# Mean nearest-neighbour distance and formation energy of crystals that contain niobium

For this table I ran UPET 0.3.1 with PET-MAD-S 1.6 on 12 crystals that contain niobium and took their mean nearest-neighbour distance and formation energy from the output. The mean atomic mass is not something I calculated. It follows directly from the formula. Calculations of this kind do not tell us whether all of these crystals can actually be made, and some of them exist only on paper.

| crystal | mean atomic mass (u) | mean nearest-neighbour distance (Å) | formation energy (eV/atom) |
|---|---|---|---|
| NbN (zinc blende) | 53 | 2.059 | -0.888 |
| TiTaNb2C4 (P4mm) | 58 | 2.187 | -0.817 |
| Hf2TiNbN4 (Imma) | 69 | 2.202 | -1.732 |
| ZrNb5N6 (R32) | 53 | 2.207 | -1.442 |
| Zr2NbN3 (P-6m2) | 53 | 2.279 | -1.508 |
| Nb2Se3 (P2_1/m) | 85 | 2.583 | -1.003 |
| NbAs2 (C2/m) | 81 | 2.610 | -0.607 |
| TaNbGe2 (P4/mmm) | 105 | 2.611 | -0.045 |
| Zr2HfNbSi4 (Pmmm) | 71 | 2.676 | -0.458 |
| NbRu2 (cubic Laves) | 98 | 2.681 | -0.064 |
| MgNbMo2 (P2/m) | 77 | 2.686 | 0.198 |
| ZrNbMo2 (P2/m) | 94 | 2.816 | 0.050 |

The mean nearest-neighbour distance ranges from 2.059 Å for NbN up to 2.816 Å for ZrNbMo2. As far as I can see, mean nearest-neighbour distance and formation energy tend to rise together here. An exception I noticed is Zr2NbN3: its mean nearest-neighbour distance of 2.279 Å is above the 2.059 Å of NbN, but its formation energy, -1.508 eV/atom, is lower than the -0.888 eV/atom I get for NbN. I find almost equal mean nearest-neighbour distances for Nb2Se3 and TaNbGe2, 2.583 Å and 2.611 Å, yet the formation energy is -1.003 eV/atom for one and -0.045 eV/atom for the other.